For 7 films that contain zirconium, the band gap, mean nearest-neighbour distance, ionisation energy and electron affinity given here come from r2SCAN+D3(BJ) calculations run in the unnamed code.

| crystal | crystal structure | film | band gap (eV) | mean nearest-neighbour distance (Å) | ionisation energy (eV) | electron affinity (eV) |
|---|---|---|---|---|---|---|
| ZrHfO4(100) | Pmmn | 5.4 Å | 3.0 | 2.0653 | 4.93 | 1.88 |
| Zr5Se2O8(101) | – | 15 Å, Se at the surface | 1.6 | 2.1830 | 6.26 | 4.62 |
| ZrSO(100) | P4/nmm | 3.6 Å | 2.4 | 2.2620 | 6.69 | 4.30 |
| ZrTiO4(100) | I-4m2 | 5.8 Å | 3.0 | 1.8936 | 6.91 | 3.86 |
| ZrO2(101) | P4_2/nmc | 11.8 Å | 4.2 | 2.0700 | 7.07 | 2.89 |
| Zr5S2O8(101) | – | 15 Å, S at the surface | 2.6 | 2.1642 | 7.42 | 4.84 |
| ScZrTaO6(100) | P4_2nm | 7.2 Å | 3.9 | 1.9556 | 7.90 | 4.04 |

Crystals with a larger mean nearest-neighbour distance mostly have a smaller band gap, though not without exception. Compare ZrO2(101) with ZrTiO4(100): the mean nearest-neighbour distance is 2.0700 Å against 1.8936 Å, while the band gap is 4.2 eV against 3.0 eV, so the band gap of ZrO2(101) is larger despite its larger mean nearest-neighbour distance.